Listed below are the defect formation energy and density of states near the Fermi level of 13 tellurium vacancies, each computed at the PBEsol level with GPAW.

| crystal | crystal structure | defect | defect formation energy (eV) | DOS within 0.4 eV of the Fermi level (states/eV per atom) |
|---|---|---|---|---|
| RuTe2 | Pa-3 | Te vacancy, cell of 23 atoms | 4.1 | 0.386 |
| Hf3Te2Se2S2 | – | Te vacancy, sheet, cell of 26 atoms | 2.3 | 0.311 |
| RhTe2 | Pa-3 | Te vacancy, cell of 23 atoms | 2.1 | 0.588 |
| Mg3Cu2As2Te | P4/mmm | Te vacancy, cell of 31 atoms | 2.0 | 0.317 |
| PdPtTe4 | P2/m | Te vacancy (next to 2 Pd and 1 Pt), cell of 23 atoms | 1.7 | 0.457 |
| NbTe2 | C2/m | Te vacancy (site 2 of 3), cell of 26 atoms | 1.5 | 0.472 |
| In2TeSe | R-3m | Te vacancy, cell of 27 atoms | 1.2 | 0.364 |
| Ga2GeTe4 | – | Te vacancy (next to 6 Ga), sheet, cell of 27 atoms | 1.0 | 0.286 |
| AlAgTe2 | R-3m | Te vacancy, cell of 27 atoms | 1.0 | 0.236 |
| InTe | rock salt | Te vacancy, cell of 31 atoms | 0.9 | 0.390 |
| Sn4Te3SeS4 | Cm | Te vacancy (site 2 of 3), cell of 23 atoms | 0.6 | 0.230 |
| TiBeTeC | R3m | Te vacancy, cell of 27 atoms | 0.6 | 0.455 |
| Te | Pm-3m | Te vacancy, cell of 31 atoms | 0.4 | 0.567 |

Among these crystals, the density of states near the Fermi level reached its maximum of 0.588 states/eV per atom for the Te vacancy in RhTe2 and its minimum of 0.230 states/eV per atom for the Te vacancy in Sn4Te3SeS4. A comparison of the density of states near the Fermi level with the defect formation energy revealed no systematic connection for these crystals. With 0.386 states/eV per atom and 0.390 states/eV per atom, the Te vacancy in RuTe2 and the Te vacancy in InTe hardly differed in density of states near the Fermi level. Their defect formation energy, however, was 4.1 eV and 0.9 eV. The 3 crystals that contain selenium had a mean density of states near the Fermi level of 0.302 states/eV per atom, compared with 0.415 states/eV per atom for the remainder.

The defects carried no charge, and the pure elements served as the reference for exchanged atoms in their energies.